**Mean nearest-neighbour distance and elastic constant C13 of crystals of space group P6_3/m**

The following table contains calculated values of mean nearest-neighbour distance and elastic constant C13 for 8 crystals of space group P6_3/m. The calculations were carried out in the unnamed code with r2SCAN.

\begin{tabular}{lrr}
\hline
crystal & mean nearest-neighbour distance (Å) & C13 (GPa) \\
\hline
Ge3Sb4 & 2.6978 & 24.15 \\
Sr3GaN3 & 2.1806 & 42.61 \\
Nb3Te4 & 2.8066 & 47.89 \\
Nb3Se4 & 2.6067 & 62.36 \\
Nb3S4 & 2.4789 & 75.54 \\
Sn3N4 & 2.0305 & 78.10 \\
Ge3N4 & 1.8338 & 97.49 \\
Si3N4 & 1.7316 & 113.55 \\
\hline
\end{tabular}

In general, the elastic constant C13 tends to be lower where the mean nearest-neighbour distance is larger. This is a tendency, not a strict rule. Not all crystals follow the trend, as Nb3Se4 and Sr3GaN3 show. The mean nearest-neighbour distance is larger for Nb3Se4 (2.6067 Å versus 2.1806 Å), but the elastic constant C13 of Nb3Se4, 62.36 GPa, is higher than that of Sr3GaN3, 42.61 GPa. A mean elastic constant C13 of 82.94 GPa is found for the 4 crystals that contain nitrogen, and one of 52.48 GPa for all the others.